Computed mean nearest-neighbour distances for a set of crystals of space group Pm-3m

This table gives calculated mean nearest-neighbour distances for 10 crystals of space group Pm-3m. The method is PW91, and the program is SIESTA. The mean atomic mass in the table follows from the formula alone and needs no calculation.

| crystal | mean nearest-neighbour distance (Å) | mean atomic mass (u) |
|---|---|---|
| Na3ClO | 2.463 | 24.08 |
| Li12Ag3Hg | 2.773 | 37.97 |
| Ca3GeN | 2.608 | 41.37 |
| Ca3GeP | 2.912 | 44.77 |
| Sc3InB | 2.535 | 52.10 |
| Sc3SnB | 2.518 | 52.88 |
| Ca3GeAs | 2.970 | 53.56 |
| Ge | 2.743 | 72.63 |
| Sb | 3.136 | 121.76 |
| Bi | 3.285 | 208.98 |

- The mean nearest-neighbour distance ranges from 2.463 Å for Na3ClO to 3.285 Å for Bi.
- The mean nearest-neighbour distance and the mean atomic mass tend to rise together: a larger mean nearest-neighbour distance usually comes with a higher mean atomic mass.
- The tendency does not hold for Li12Ag3Hg and Sc3SnB. The mean nearest-neighbour distance of Li12Ag3Hg is larger (2.773 Å against 2.518 Å), but its mean atomic mass is lower (37.97 u against 52.88 u).